Listed here are 19 crystals that contain iron together with their density of states near the Fermi level and maximum atomic spin moment. The values come from PBE calculations run in CP2K 2026.2. The crystal structures had been relaxed with PBEsol before these calculations.

| crystal | structure | DOS within 0.2 eV of the Fermi level (states/eV per atom) | max. spin moment of an atom (μB) |
|---|---|---|---|
| Ga2FeS4 | P-42m | 0.1 | 3.4 |
| Ga2FeTe4 | P-42m | 0.2 | 3.3 |
| Sr2VFeO6 | P4/mmm | 0.2 | 3.4 |
| Fe2CoNiB4 | Pm | 0.5 | 0.9 |
| YFeO3 | cubic perovskite | 0.5 | 2.4 |
| LaFe2BiO6 | P4/mmm | 0.5 | 2.7 |
| Fe3PtB4 | Imm2 | 0.5 | 1.5 |
| FeW3 | Fm-3m | 0.5 | 2.0 |
| Fe2ReSi | Heusler | 0.7 | 1.3 |
| Fe3Ge | Cu3Au type | 0.7 | 2.3 |
| ZrFe2 | cubic Laves | 0.7 | 1.9 |
| YNbFe4 | F-43m | 0.7 | 2.0 |
| FePt | C2/m | 0.7 | 3.0 |
| FeAg3 | Pmm2 | 0.7 | 3.0 |
| Mn2FeNi | P4/mmm | 0.8 | 3.2 |
| Fe2Si | P6_3/mmc | 0.9 | 2.3 |
| Fe3Ni5 | Pm | 0.9 | 2.8 |
| FeCo3 | Cmmm | 0.9 | 2.3 |
| MnFe2Si | Heusler | 1.0 | 2.6 |

There is no clear connection between the maximum atomic spin moment and the density of states near the Fermi level of these crystals.